The maximum gap near the Fermi level, change in volume per atom and distance to the site's neighbours of 14 point defects in crystals that contain scandium are listed in the table below. All values were calculated at the r2SCAN level with VASP 6.6.1.

```
crystal       crystal structure                      defect  max. gap near the Fermi level (eV)  change in volume (%)  mean distance to neighbours (Å)
ScAsO4                 I4_1/amd                      25% Si                                 4.3                  -1.1                             1.63
MgScGaO4                    R3m  Li-doped, cell of 28 atoms                                 3.8                  -0.2                             1.99
ScTlS2                 P6_3/mmc   N-doped, cell of 32 atoms                                 1.2                  -2.3                             2.09
YSc2Al2N5                   R3m   C-doped, cell of 40 atoms                                 0.5                   0.7                             2.19
Sc4AlN5                    I4/m  Sn-doped, cell of 30 atoms                                 1.0                   0.1                             2.22
Sc2AlIn3N6                 P3m1  Zr-doped, cell of 36 atoms                                 1.2                   0.4                             2.24
Sc2InN3                    Immm                      25% Zr                                 1.4                   1.2                             2.26
Sc5InN6                    P2/m  Mg-doped, cell of 24 atoms                                 1.3                  -0.6                             2.29
YSc4N5                     I4/m                        5% O                                 0.5                  -0.3                             2.35
Sc3InN4                    P2/c                    16.7% Ca                                 1.7                   3.1                             2.37
YSc2In2N5                   R3m                       5% Si                                 0.3                   3.8                             2.50
YSc3AlN5                     Cm  Si-doped, cell of 30 atoms                                 0.5                   5.3                             2.53
ScAlGa2In2N6                 Cm  Se-doped, cell of 36 atoms                                 1.5                   4.0                             2.54
LuScB2S6                    R-3   Y-doped, cell of 40 atoms                                 2.0                   0.7                             2.74
```

The smallest change in volume per atom is obtained for N-doped ScTlS2, with -2.3 %, and the largest for Si-doped YSc3AlN5, with 5.3 %. A larger distance to the site's neighbours is generally accompanied by a larger change in volume per atom, although the trend is not strict.

Contrary to this tendency, YSc4N5 with 5% O has a larger distance to the site's neighbours than C-doped YSc2Al2N5 (2.35 Å against 2.19 Å), while its change in volume per atom is smaller (-0.3 % against 0.7 %). An additional counterexample is provided by Mg-doped Sc5InN6 relative to Sn-doped Sc4AlN5. The larger distance to the site's neighbours is found for Mg-doped Sc5InN6 (2.29 Å, as opposed to 2.22 Å), while the change in volume per atom of Mg-doped Sc5InN6, at -0.6 %, is smaller than that of Sn-doped Sc4AlN5 at 0.1 %.